### Computed formation energy, band gap and mean nearest-neighbour distance of crystals of space group R3m

We computed formation energy, band gap and mean nearest-neighbour distance with rVV10 in the unnamed code for 8 crystals of space group R3m, and the table gives the results.

| crystal | formation energy (eV/atom) | band gap (eV) | mean nearest-neighbour distance (Å) |
|---|---|---|---|
| WSe2 | −0.4585 | 0.95 | 2.5736 |
| WS2 | −0.8997 | 0.97 | 2.4402 |
| ZrGeSnC | 0.1711 | 0.00 | 2.3567 |
| Au2Bi2PNCl2 | 0.1585 | 0.00 | 2.5088 |
| WTe2 | 0.0315 | 0.85 | 2.7683 |
| WO2 | −2.0214 | 0.95 | 2.0662 |
| In2B3As2N3 | 0.1896 | 0.00 | 1.8393 |
| GeBiSbS4 | −0.3894 | 0.23 | 2.7394 |

- Look at WO2 0.95 eV, WS2 0.97 eV, WSe2 0.95 eV, WTe2 0.85 eV: a single element moves down its group, yet the band gap follows no steady trend.
- On the whole, a crystal with a larger band gap usually has a lower formation energy.
- The tendency does not hold for WS2 and WO2. The band gap is 0.97 eV for WS2 and 0.95 eV for WO2, while the formation energy is −0.8997 eV/atom and −2.0214 eV/atom respectively, so the formation energy of WS2 is higher.
- If we split the table, the 4 crystals that contain tungsten average 0.93 eV in band gap, the remaining ones 0.06 eV.